# Calculated band gaps of crystals of four elements

I calculated the band gaps of 10 crystals of four elements with evGW@r2SCAN, using VASP, and collected the results in the table below. The structures used here had already been relaxed with r2SCAN. The column with the mean atomic mass comes from the formulas, not from the calculations.

```
crystal,structure,mean atomic mass (u),band gap (eV)
CdHgSeS,Pmm2,106.0,0.640
ZnCdSeS,Pmm2,72.2,2.367
TaAlPb2O6,P4/mmm,71.8,3.239
MgCdSeS,Pmm2,61.9,3.418
K2TaNbO6,R3m,44.8,4.123
Ba2TaBiO6,Fm-3m,76.1,4.367
Ba2HfTiO6,Fm-3m,59.7,4.707
Li3Al2GaO6,Cm,20.0,4.891
Ba2ZrTiO6,P4mm,51.0,4.921
Ba2TaAlO6,Fm-3m,57.9,6.100
```

The band gap is largest for Ba2TaAlO6, at 6.100 eV, and smallest for CdHgSeS, at 0.640 eV. As a rule, the band gap is smaller where the mean atomic mass is higher, though not in every case. This does not hold for Ba2TaBiO6 and TaAlPb2O6: Ba2TaBiO6 has the higher mean atomic mass of the two, 76.1 u against 71.8 u, and still the larger band gap, 4.367 eV against 3.239 eV. The tendency likewise fails for Ba2HfTiO6 against K2TaNbO6. The mean atomic mass is higher for Ba2HfTiO6 (59.7 u) than for K2TaNbO6 (44.8 u), while the band gap is larger for Ba2HfTiO6 (4.707 eV) than for K2TaNbO6 (4.123 eV). The mean band gap comes to 2.142 eV over the 3 crystals that contain selenium, and to 4.621 eV over all others.